## Computed maximum zone-centre phonon frequency without LO shift, formation energy and density of crystals of four elements

Listed here are 17 crystals of four elements with their maximum zone-centre phonon frequency without LO shift, formation energy and density. These are calculated values, obtained with PBEsol in the unnamed plane-wave code, not measurements. The mean atomic mass is not a result of the calculations. It follows directly from the chemical formula.

| crystal | structure | max. phonon at Γ, no LO shift (cm⁻¹) | formation energy (eV/atom) | mean atomic mass (u) | density (g/cm³) |
|---|---|---|---|---|---|
| Al2In4Sb3P3 | Cm | 359 | -0.15 | 81 | 4.83 |
| AuPdSiSb | P3m1 | 210 | -0.16 | 113 | 9.82 |
| Ag5BiS4Cl2 | Amm2 | 297 | -0.17 | 79 | 5.85 |
| ZnGaAuSe3 | Cm | 258 | -0.40 | 95 | 6.68 |
| InAuPd2Sn | P3m1 | 214 | -0.42 | 129 | 11.29 |
| ZnGa2GeN4 | I-42m | 713 | -0.44 | 42 | 6.11 |
| ZnCdHgSe3 | Imm2 | 202 | -0.47 | 103 | 6.47 |
| Al2GaIn2N5 | R3m | 786 | -0.59 | 42 | 5.58 |
| HfWCN | P3m1 | 720 | -0.70 | 97 | 14.65 |
| HfTa2Nb2C5 | Imm2 | 657 | -0.74 | 79 | 11.66 |
| Li5ZrAs2N | P4/mmm | 602 | -0.78 | 32 | 3.59 |
| Ti4InGeC2 | P-6m2 | 649 | -0.84 | 50 | 6.04 |
| NbGa2SbO8 | Cm | 907 | -1.96 | 40 | 5.35 |
| Si2GeSnO8 | P1 | 1127 | -2.17 | 31 | 3.36 |
| Ti2VWO8 | Cmmm | 738 | -2.66 | 38 | 6.05 |
| La2SiGeO7 | Cm | 947 | -2.91 | 45 | 4.90 |
| Sr2ScTaO6 | C2/c | 826 | -3.29 | 50 | 6.39 |

As a rule, crystals with a higher formation energy have a lower maximum zone-centre phonon frequency without LO shift, though the tendency is not strict. Compare Al2In4Sb3P3 with ZnCdHgSe3: the formation energy of Al2In4Sb3P3 is higher (-0.15 eV/atom against -0.47 eV/atom), while its maximum zone-centre phonon frequency without LO shift is higher (359 cm⁻¹ against 202 cm⁻¹). This runs against the tendency. Averaged over the 3 crystals that contain gold, the maximum zone-centre phonon frequency without LO shift is 227 cm⁻¹, compared with 681 cm⁻¹ for the rest. Among these crystals the maximum zone-centre phonon frequency without LO shift is highest for Si2GeSnO8 and lowest for ZnCdHgSe3, with values of 1127 cm⁻¹ and 202 cm⁻¹.